Poisson's ratio, volume per atom, Young's modulus and elastic constant C13 for a set of crystals that contain titanium

Listed below are the Poisson's ratio, volume per atom, Young's modulus and elastic constant C13 of 9 crystals that contain titanium, as calculated with PET-OMat-S in UPET 0.3.1.

| crystal | structure | Poisson's ratio | volume per atom (Å³) | Young's modulus (GPa) | C13 (GPa) |
|---|---|---|---|---|---|
| TiTaCu2 | P4/mmm | 0.383 | 14.7 | 110.3 | 147 |
| Ti2SnP | P6_3/mmc | 0.294 | 18.1 | 129.4 | 85 |
| Ti2Al9Ni2Cu2 | P3m1 | 0.277 | 15.7 | 138.4 | 67 |
| ZrTi2MnO6 | R3 | 0.346 | 11.5 | 159.0 | 125 |
| TiNiSi4 | R-3m | 0.276 | 14.8 | 163.1 | 73 |
| HfTiC | R3m | 0.296 | 14.8 | 164.8 | 61 |
| TiV3Al2C2 | P3m1 | 0.193 | 12.5 | 279.9 | 85 |
| TiSi4C5 | R3m | 0.241 | 11.0 | 298.9 | 73 |
| TiCo3Rh3Mo | P4mm | 0.258 | 12.9 | 318.6 | 161 |

As a tendency, Poisson's ratio drops as Young's modulus grows. Entries with a higher Young's modulus generally show a lower Poisson's ratio. Not every pair follows this. ZrTi2MnO6 has a higher Young's modulus than Ti2SnP, 159.0 GPa against 129.4 GPa, yet its Poisson's ratio is higher: 0.346 against 0.294. At the top end of the Poisson's ratio range stands TiTaCu2 with 0.383. The bottom end is TiV3Al2C2 with 0.193.